The table lists the band gap and mean nearest-neighbour distance of 7 single layers that contain iodine, calculated with optB88-vdW in CP2K 2026.2.

```
crystal     band gap (eV)  mean nearest-neighbour distance (Å)
PbI2                 2.64                               3.2898
CdI2                 2.61                               3.0495
ZnGa2P2I2            1.74                               2.4507
ZnAl2P2I2            1.71                               2.4296
ZnAlGaP2I2           1.70                               2.4177
ZrIN                 0.76                               2.4737
LaYC2I2              0.00                               2.3130
```

The band gap of PbI2, 2.64 eV, is the maximum of the set. The minimum, 0.00 eV, belongs to LaYC2I2. Crystals with a larger band gap tend to have a larger mean nearest-neighbour distance. Compared with ZrIN, ZnAl2P2I2 has a larger band gap (1.71 eV against 0.76 eV), while its mean nearest-neighbour distance is smaller (2.4296 Å against 2.4737 Å).